### Calculated change in volume per atom and distance to the site's neighbours of arsenic-doped crystals

The table below gathers 8 arsenic-doped crystals and gives their change in volume per atom and distance to the site's neighbours, all calculated with SevenNet-0 in SevenNet 0.13.0.

```
crystal  crystal structure                                                               defect  change in volume (%)  mean distance to neighbours (Å)
BeCo             CsCl type                                           As-doped, cell of 32 atoms                 1.212                           2.3620
SiGe                  Imm2  As-doped, −1.2% biaxial strain in the (110) plane, cell of 32 atoms                 0.046                           2.4273
ZnTe           zinc blende                                           As-doped, cell of 32 atoms                -1.123                           2.4459
Si2Sn                 F222  As-doped, +1.6% biaxial strain in the (110) plane, cell of 30 atoms                 0.410                           2.4620
ZrCuSi2             P4/nmm                                           As-doped, cell of 32 atoms                 0.465                           2.4880
Zn4HgS5                R3m                                           As-doped, cell of 30 atoms                 0.908                           2.4893
Cd2SeS               P-4m2                                           As-doped, cell of 32 atoms                 0.444                           2.6067
Ge2Sn3                R-3m                                           As-doped, cell of 30 atoms                 0.583                           2.6830
```

The change in volume per atom and the distance to the site's neighbours show no clear connection in this table. Of all the crystals listed, As-doped Ge2Sn3 has the largest distance to the site's neighbours, namely 2.6830 Å, and As-doped BeCo the smallest, namely 2.3620 Å.